**Calculated gap between filled and empty levels and maximum atomic spin moment for point defects in crystals that contain zirconium**

Listed here are 8 point defects in crystals that contain zirconium and their gap between filled and empty levels and maximum atomic spin moment, each value calculated by GPAW with PW91. Structures were relaxed beforehand with PBE.

| crystal | crystal structure | defect | gap between filled and empty levels (eV) | max. spin moment of an atom (μB) |
|---|---|---|---|---|
| Zr3HfO8 | Amm2 | Li interstitial, cell of 25 atoms | 0.00 | 0.1 |
| ZrHfO4 | P-4m2 | Sb-doped, cell of 24 atoms | 0.25 | 0.2 |
| ZrNiF6 | Fm-3m | In-doped, cell of 32 atoms | 0.00 | 1.5 |
| ZrSiO4 | I4_1/a | Ta-doped, cell of 24 atoms | 0.65 | 0.7 |
| ZrTiPb2O6 | Pmm2 | 25% Bi | 0.00 | 0.4 |
| ZrHf2TiO8 | I-42m | Hf vacancy, cell of 23 atoms | 0.00 | 0.3 |
| ZrHf3O8 | Pmm2 | Hf vacancy (site 1 of 2), cell of 23 atoms | 0.11 | 0.6 |
| Zr2BrN2Cl | – | V-doped, sheet, cell of 24 atoms | 0.00 | 0.8 |

No clear relation between maximum atomic spin moment and gap between filled and empty levels shows in this table. Maximum atomic spin moment averages 0.3 μB over the 4 crystals that contain hafnium and 0.8 μB over the remaining ones.